**Crystals of space group P4/mmm that contain oxygen and their band gaps**

In this section I turn to 14 crystals of space group P4/mmm that contain oxygen. Their band gaps, as listed below, come from calculations with HSEsol that I carried out in VASP 6.6.1. The crystal structures used here had previously been relaxed with PBEsol. The column of mean atomic masses stands apart from the others: its values follow from the composition alone.

```
crystal    band gap (eV)  mean atomic mass (u)
ZrHfO4              4.97                 55.62
BaSrZr2O6           4.73                 50.34
CeHfO4              3.63                 63.77
Ba2YNbO6            3.51                 55.25
Sc2BiBrO4           3.42                 55.35
MgZnO2              3.34                 30.42
KTi2BiO6            3.30                 43.98
BaSrTi2O6           3.15                 41.67
KLaSn2O6            3.04                 51.14
Ba2SO               2.69                 80.68
ZrTiSn2O6           2.15                 47.25
La2ZnSiO6           2.13                 46.73
HfWO4               0.00                 71.05
Sr2NbRuO6           0.00                 46.52
```

For these crystals, mean atomic mass and band gap seem to vary independently of one another.